### Data set: crystals of two elements and their basal-plane product of resistivity and mean free path, bulk modulus and c-axis Drude plasma energy

This exercise uses calculated data for 11 crystals of two elements. The table gives basal-plane product of resistivity and mean free path, bulk modulus and c-axis Drude plasma energy, obtained with PBEsol in VASP 6.6.1.

```
crystal  structure  basal-plane product of resistivity and mean free path (×10⁻¹⁶ Ω m²)  bulk modulus (GPa)  c-axis Drude plasma energy (eV)
ZnCu     NiAs type                                                                 6.87                 131                             9.33
Ag3Pt       I4/mmm                                                                11.70                 153                             6.68
AlCo     CsCl type                                                                16.65                 194                             4.08
Ti2N        rutile                                                                19.12                 218                             5.05
NbMo     CsCl type                                                                 6.19                 234                             8.52
Ta3W        P4/mmm                                                                 4.86                 236                             7.79
Ta2Mo3        R-3m                                                                 8.24                 254                             5.98
Ta2Mo3      I4/mmm                                                                 7.03                 255                             6.68
TaMo3       P4/mmm                                                                 7.22                 264                             7.79
CuIr2       I4/mcm                                                                12.49                 284                             5.67
TaC      rock salt                                                                 6.94                 346                             8.26
```

The highest bulk modulus in the table belongs to TaC, at 346 GPa. The lowest belongs to ZnCu, at 131 GPa. We look for a trend between the basal-plane product of resistivity and mean free path and the bulk modulus. This table shows none.

Some crystals here contain tantalum, namely 5 of them. Their bulk modulus averages 271 GPa. The rest average 202 GPa. Compare ZnCu and TaC. Their basal-plane products of resistivity and mean free path are nearly equal, 6.87 ×10⁻¹⁶ Ω m² and 6.94 ×10⁻¹⁶ Ω m². Their bulk moduli differ clearly, 131 GPa against 346 GPa.